For 9 point defects in crystals that contain oxygen, the gap between filled and empty levels and maximum atomic spin moment were obtained from vdW-DF calculations in SIESTA and are collected in the following table. All calculations were performed on geometries previously relaxed with r2SCAN.

```
crystal     crystal structure                                      defect  gap between filled and empty levels (eV)  max. spin moment of an atom (μB)
Na2MoO4                spinel                Mo vacancy, cell of 27 atoms                                      1.84                               1.5
TaInO4                   P2/c                  Zn-doped, cell of 24 atoms                                      0.00                               0.1
K3NbO8                  I-42m                   N-doped, cell of 24 atoms                                      1.46                               0.7
Mg3ZnO4                 Pm-3m                  Cu-doped, cell of 32 atoms                                      0.14                               0.6
MgO                 rock salt                  Pt-doped, cell of 54 atoms                                      0.94                               1.3
CaMoO4                 I4_1/a                                     12.5% N                                      0.48                               0.6
KClO3                     R3m                Cl vacancy, cell of 44 atoms                                      1.21                               0.4
CdSb2O6                 P-31m                  Sn-doped, cell of 27 atoms                                      0.00                               0.1
Mg14Ge5O24               Pbam  Mg vacancy (site 6 of 6), cell of 85 atoms                                      0.05                               0.5
```

On the whole, crystals with a larger gap between filled and empty levels are found to have a larger maximum atomic spin moment. This tendency does not hold for the Cl vacancy in KClO3 and Cu-doped Mg3ZnO4. Although the Cl vacancy in KClO3 has the larger gap between filled and empty levels of the two (1.21 eV against 0.14 eV), its maximum atomic spin moment, 0.4 μB, is smaller than that of Cu-doped Mg3ZnO4, 0.6 μB.